**Calculated maximum atomic spin moments for crystals of space group P4/mmm**

The table covers 7 crystals of space group P4/mmm. Its columns give the maximum atomic spin moments, computed with r2SCAN in GPAW. The geometries come from an earlier relaxation with PBE. One column is different: the mean atomic mass is taken from the formula, not from the calculations.

| crystal | max. spin moment of an atom (μB) | mean atomic mass (u) |
|---|---|---|
| MnAl2Ni | 2.7 | 41.90 |
| La2AlCoO6 | 1.8 | 45.97 |
| FeNi | 2.9 | 57.27 |
| FeCo2SnC | 2.0 | 60.89 |
| V3Zn8Pt | 1.8 | 72.58 |
| KLaRu2Se6 | 1.3 | 85.40 |
| AgIr | 0.9 | 150.05 |

Here mean atomic mass and maximum atomic spin moment mostly move in opposite directions. A higher mean atomic mass usually comes with a smaller maximum atomic spin moment. FeCo2SnC and La2AlCoO6 break the pattern. With 60.89 u against 45.97 u, FeCo2SnC has the higher mean atomic mass. Its maximum atomic spin moment of 2.0 μB is larger than the 1.8 μB of La2AlCoO6.